For 10 crystals with the Heusler structure, we calculated the minimum optical phonon frequency and entropy at 298 K with PBEsol in Quantum ESPRESSO, and the results are gathered in the table below.

```
crystal	min. optical phonon at Γ (cm⁻¹)	entropy at 298 K (J/(K·mol of atoms))
ScAlAu2	68.95	43.3
HfAlPd2	83.53	41.0
MgZnAg2	100.76	40.2
ScGaPd2	100.08	38.7
ScInCu2	121.13	36.3
LiGa2Pt	136.67	34.0
TiGaCu2	147.91	33.8
LiPd2Ge	131.79	33.1
ScAlCu2	121.38	31.6
TiAlCu2	144.59	30.2
```

Crystals with a higher minimum optical phonon frequency mostly have a lower entropy at 298 K, although this is a tendency rather than a strict rule. An exception appears with LiGa2Pt and ScAlCu2. The entropy at 298 K of LiGa2Pt is higher (34.0 J/(K·mol of atoms), against 31.6 J/(K·mol of atoms) for ScAlCu2), even though LiGa2Pt has the higher minimum optical phonon frequency (136.67 cm⁻¹, against 121.38 cm⁻¹). Among these crystals, ScAlAu2 has the highest entropy at 298 K, at 43.3 J/(K·mol of atoms), and TiAlCu2 the lowest entropy at 298 K, at 30.2 J/(K·mol of atoms).